I calculated the density, volume per atom, reflectance at 589 nm and extinction coefficient at 589 nm of 7 crystals of three elements with SCAN, using VASP, and collect the results in the table below.

| crystal | density (g/cm³) | volume per atom (Å³) | reflectance at 589 nm (%) | extinction coefficient at 589 nm |
|---|---|---|---|---|
| LaAlO3 (R-3c) | 6.552 | 10.841 | 12.71 | 0.00 |
| AgNbO3 (P4mm) | 6.446 | 12.817 | 22.72 | 0.10 |
| BaTiO3 (P4mm) | 5.954 | 13.008 | 18.80 | 0.00 |
| FeRuSi4 (P4/mmm) | 5.664 | 13.156 | 42.15 | 1.69 |
| Ba3PbO4 (Amm2) | 6.926 | 20.475 | 17.07 | 0.00 |
| AgGaS2 (I-42d) | 4.701 | 21.345 | 22.46 | 0.15 |
| MgSiAs2 (I-42d) | 3.609 | 23.262 | 31.27 | 0.01 |

Crystals with a higher extinction coefficient at 589 nm tend to have a higher reflectance at 589 nm as well, although the trend is not strict. The trend breaks down for AgGaS2 relative to MgSiAs2. Its extinction coefficient at 589 nm is higher, at 0.15 against 0.01, but its reflectance at 589 nm is lower, at 22.46 % against 31.27 %.